### Table of distance to the site's neighbours, change in volume per atom and substitution energy for point defects in crystals that contain oxygen

The table lists the distance to the site's neighbours, change in volume per atom and substitution energy of 6 point defects in crystals that contain oxygen, all calculated with PBEsol in the unnamed plane-wave code.

\begin{tabular}{lrrrrr}
\hline
crystal & crystal structure & defect & mean distance to neighbours (Å) & change in volume (\%) & substitution energy (eV) \\
\hline
AlAgO2 & P6\_3/mmc & Tl-doped, cell of 32 atoms & 2.166 & 5.529 & 8.0 \\
La2Ti2O7 & Fd-3m & Nb-doped, cell of 44 atoms & 1.998 & 1.033 & 1.6 \\
HfTi2WO8 & Cmm2 & Bi-doped, cell of 24 atoms & 2.281 & 5.955 & 5.2 \\
LiTaO3 & R3c & Sc-doped, cell of 40 atoms & 2.133 & 2.423 & -0.3 \\
Ba2LaRuO6 & P-1 & Co-doped, cell of 40 atoms & 1.900 & -1.632 & 1.3 \\
HfGeO4 & I4\_1/a & N-doped, cell of 24 atoms & 1.825 & 0.836 & 4.8 \\
\hline
\end{tabular}

Bi-doped HfTi2WO8 has the largest distance to the site's neighbours in the table, 2.281 Å, and N-doped HfGeO4 has the smallest distance to the site's neighbours, 1.825 Å. Where the change in volume per atom is larger, the distance to the site's neighbours tends to be larger too. N-doped HfGeO4 and Co-doped Ba2LaRuO6 break the tendency. The change in volume per atom is larger for N-doped HfGeO4 (0.836 %, against -1.632 %), while the distance to the site's neighbours is smaller for N-doped HfGeO4 (1.825 Å, against 1.900 Å).

The defect energies assume neutral defects and atoms exchanged with the pure elements.